## Calculated mean nearest-neighbour distance and surface energy of films with (111) faces

For this report, the mean nearest-neighbour distance and surface energy of 10 films with (111) faces were calculated with CHGNet 0.3.0 using the chgnet package, and the results are collected in the following table.

```
crystal     crystal structure    film  mean nearest-neighbour distance (Å)  surface energy (J/m²)
Fe(111)                   bcc   9.8 Å                               2.3896                    1.7
Co(111)                   fcc  22.0 Å                               2.4530                    1.3
Ni(111)                   fcc  10.0 Å                               2.4644                    1.7
Fe3Ni(111)         Cu3Au type   8.3 Å                               2.5129                    1.1
Ru(111)                   fcc  15.2 Å                               2.6395                    1.6
W(111)                    bcc  10.1 Å                               2.6513                    3.0
Pd3Sn(111)         Cu3Au type   9.2 Å                               2.7837                    0.6
Au(111)                   fcc   7.2 Å                               2.8826                    0.4
MgAg3(111)         Cu3Au type   7.2 Å                               2.9134                    0.4
YSn3(111)          Cu3Au type  10.7 Å                               3.1935                    0.3
```

There is a tendency in the table for a larger mean nearest-neighbour distance to go together with a lower surface energy, even if not every crystal fits it. W(111) does not follow this trend, however: its mean nearest-neighbour distance is larger than that of Co(111) (2.6513 Å against 2.4530 Å), yet its surface energy, 3.0 J/m², is higher than the 1.3 J/m² of Co(111). The surface energy ranges from 0.3 J/m² for YSn3(111), which has the lowest surface energy, up to 3.0 J/m² for W(111), which has the highest surface energy. In terms of mean nearest-neighbour distance, Ru(111) and W(111) are almost the same (2.6395 Å against 2.6513 Å), whereas their surface energy is clearly different (1.6 J/m² against 3.0 J/m²).